Calculated here with MACE-MPA-0 in MACE: elastic constant C11 and elastic constant C12 of 7 crystals that contain hydrogen, one row per crystal. Mean atomic mass comes from the chemical formula, not from the calculations.

| crystal | structure | C11 (GPa) | mean atomic mass (u) | C12 (GPa) |
|---|---|---|---|---|
| ZrCo2H4 | I4_1/a | 254 | 30 | 129.4 |
| ZrSnH4 | R-3m | 192 | 36 | 102.6 |
| Ca2RuH6 | Fm-3m | 111 | 21 | 25.2 |
| Ca8Sb4H2O | I4/mmm | 87 | 55 | 28.3 |
| FePb2H6 | Fm-3m | 86 | 53 | 45.2 |
| Na3PH6O7 | R3 | 68 | 13 | 27.6 |
| CsH | rock salt | 34 | 67 | 5.8 |

Sorting by elastic constant C11 roughly sorts by elastic constant C12 as well, with a higher elastic constant C11 usually meaning a higher elastic constant C12. An exception is Ca2RuH6 against FePb2H6. Its elastic constant C11 is higher (111 GPa against 86 GPa), yet its elastic constant C12 is lower (25.2 GPa against 45.2 GPa).